The table lists the surface energy and mean nearest-neighbour distance of 10 films with (001) faces that contain iridium, calculated with PET-OMat-S in UPET.

```
crystal        crystal structure    film  surface energy (J/m²)  mean nearest-neighbour distance (Å)
CoIrSi2(001)                P2_1   4.6 Å                   1.49                                2.341
CoIrSiGe(001)               P2_1   9.6 Å                   1.26                                2.345
IrSi(001)                   Pnma   9.4 Å                   1.94                                2.385
TiIrSi2(001)              P2_1/m  18.1 Å                   1.83                                2.432
Co4Ir(001)                  C2/m  16.1 Å                   2.70                                2.466
Co2Ir(001)                  C2/c   4.2 Å                   2.07                                2.487
Al3Rh2Ir(001)               C2/m  19.0 Å                   1.69                                2.560
IrTe2(001)                  Pa-3   6.5 Å                   0.38                                2.628
IrSn4(001)                  Ccce   9.5 Å                   0.75                                2.680
Pd3Ir2(001)                 Immm   6.8 Å                   1.64                                2.691
```

Co4Ir(001) has the highest surface energy in the table, 2.70 J/m², and IrTe2(001) has the lowest, 0.38 J/m². In this table, the surface energy and the mean nearest-neighbour distance show no clear relation.